I calculated the band gap, shortest interatomic distance, volume per atom and density of 9 crystals that contain bromine with PBEsol, using the unnamed code, and the values are collected below.

```
crystal                     band gap (eV)  shortest distance (Å)  volume per atom (Å³)  density (g/cm³)
KBr (zinc blende)                     4.3                   3.17                 48.85              2.0
CsBr (CsCl type)                      4.5                   3.67                 38.17              4.6
CsCaBr3 (cubic perovskite)            4.4                   2.82                 35.88              3.8
Rb2LiTlBr6 (Fm-3m)                    0.6                   2.67                 31.61              4.5
SnBr2 (fluorite)                      2.0                   3.11                 30.82              5.0
KMnBr3 (cubic perovskite)             0.6                   2.63                 29.02              3.8
MgBr2 (CdI2 type)                     4.3                   2.65                 27.81              3.7
RuBr3 (P6_3/mcm)                      0.0                   2.48                 26.77              5.3
NaCoBr3 (cubic perovskite)            0.0                   2.48                 24.53              4.3
```

- The shortest interatomic distance and the band gap tend to go together: a larger shortest interatomic distance mostly comes with a larger band gap.
- One exception is KBr: its shortest interatomic distance is larger than that of CsCaBr3 (3.17 Å against 2.82 Å), yet its band gap is smaller (4.3 eV against 4.4 eV).
- KMnBr3 and MgBr2 have nearly the same shortest interatomic distance (2.63 Å and 2.65 Å) but clearly different band gaps (0.6 eV and 4.3 eV).